# Comparison of crystals of three elements by mean nearest-neighbour distance and Young's modulus

Here you will find 10 crystals of three elements with their mean nearest-neighbour distance and Young's modulus, each value calculated using PET-MAD-S 1.6 as implemented in UPET 0.3.1.

<table>
<tr><th>crystal</th><th>structure</th><th>mean nearest-neighbour distance (Å)</th><th>Young's modulus (GPa)</th></tr>
<tr><td>Si12Ge3Sn</td><td>R3m</td><td>2.3806</td><td>121.13</td></tr>
<tr><td>PdSnS</td><td>Pca2_1</td><td>2.5000</td><td>119.09</td></tr>
<tr><td>ZnCuSn</td><td>Fmmm</td><td>2.6484</td><td>65.21</td></tr>
<tr><td>LiAg5Pb2</td><td>Pm</td><td>2.9268</td><td>45.05</td></tr>
<tr><td>TaNb5N6</td><td>C2/m</td><td>2.1687</td><td>296.03</td></tr>
<tr><td>RbBaI3</td><td>Pnma</td><td>3.5049</td><td>15.68</td></tr>
<tr><td>Zr3Hf5Si8</td><td>Pm</td><td>2.5682</td><td>221.22</td></tr>
<tr><td>InBSb2</td><td>R3m</td><td>2.4264</td><td>72.16</td></tr>
<tr><td>CdPbAs2</td><td>I-42d</td><td>2.6674</td><td>51.76</td></tr>
<tr><td>Mg3GaC</td><td>Pm-3m</td><td>2.3657</td><td>96.78</td></tr>
</table>

- The highest Young's modulus in the table belongs to TaNb5N6, at 296.03 GPa. At the other end, RbBaI3 has the lowest Young's modulus, at 15.68 GPa.
- There is a general tendency for a higher Young's modulus to go with a smaller mean nearest-neighbour distance. Do not expect it to hold for every pair.
- There are exceptions, Zr3Hf5Si8 among them. Its Young's modulus (221.22 GPa) is higher than that of Mg3GaC (96.78 GPa), while its mean nearest-neighbour distance (2.5682 Å) is larger than that of Mg3GaC (2.3657 Å).